## Values of band gap and ionisation energy across films with (10-10) faces

The table below holds the band gap and ionisation energy of 8 films with (10-10) faces, obtained from PBE+D3 calculations performed in CP2K. All structures had been relaxed with PBEsol prior to these calculations.

| crystal | crystal structure | film | band gap (eV) | ionisation energy (eV) |
|---|---|---|---|---|
| AlN(10-10) | wurtzite | 5.4 Å | 2.55 | 5.7 |
| InSb(10-10) | – | 12 Å, Sb at the surface | 0.63 | 4.5 |
| CaMg3Zn2O6(10-10) | – | 10 Å, Ca at the surface | 0.56 | 2.9 |
| MgZn5O6(10-10) | P31m | 4.9 Å | 1.96 | 6.2 |
| In3Sb2As(10-10) | – | 12 Å, As at the surface | 0.56 | 4.7 |
| Al5GaN6(10-10) | P31m | 4.7 Å | 1.95 | 5.4 |
| In3BiSb2(10-10) | – | 12 Å, Bi at the surface | 0.44 | 4.1 |
| In3Sb2P(10-10) | – | 12 Å, P at the surface | 0.42 | 4.9 |

In most cases, the band gap is larger where the ionisation energy is higher. Compared with CaMg3Zn2O6(10-10), In3Sb2P(10-10) has a higher ionisation energy, 4.9 eV against 2.9 eV, and nevertheless a smaller band gap, 0.42 eV against 0.56 eV.